Here we report the mean nearest-neighbour distance and Fermi velocity for 19 crystals that contain silicon, all calculated with PBEsol using VASP 6.6.1.

| crystal | structure | mean nearest-neighbour distance (Å) | mean Fermi velocity (×10⁵ m/s) |
|---|---|---|---|
| NiSi | zinc blende | 2.20 | 8.58 |
| Ni2Si | antifluorite | 2.28 | 4.43 |
| W2SiN | P4/mmm | 2.34 | 4.38 |
| Ni3Si | Fm-3m | 2.39 | 4.64 |
| NiPdSi | half-Heusler | 2.39 | 6.88 |
| Mn2CrSi | Heusler | 2.40 | 2.29 |
| Ni2CuSi | Heusler | 2.41 | 6.08 |
| RuSi | WC type | 2.46 | 6.52 |
| Pt2Si | I4/mmm | 2.46 | 10.55 |
| RuSi2 | I4/mmm | 2.49 | 4.90 |
| NbWSi2 | R-3m | 2.50 | 4.79 |
| HfSi2 | P6/mmm | 2.51 | 7.49 |
| TiTaSi2 | Immm | 2.56 | 5.51 |
| InSi | zinc blende | 2.60 | 7.03 |
| ZrVSiGe | Pmm2 | 2.64 | 3.06 |
| HfSi | NiAs type | 2.70 | 4.46 |
| BaZrSi2 | Amm2 | 2.72 | 3.23 |
| SrSiSb2 | P3m1 | 2.74 | 2.65 |
| Hf2ZnSi | P4/mmm | 2.82 | 4.95 |

The Fermi velocity and the mean nearest-neighbour distance show no clear relation in this table.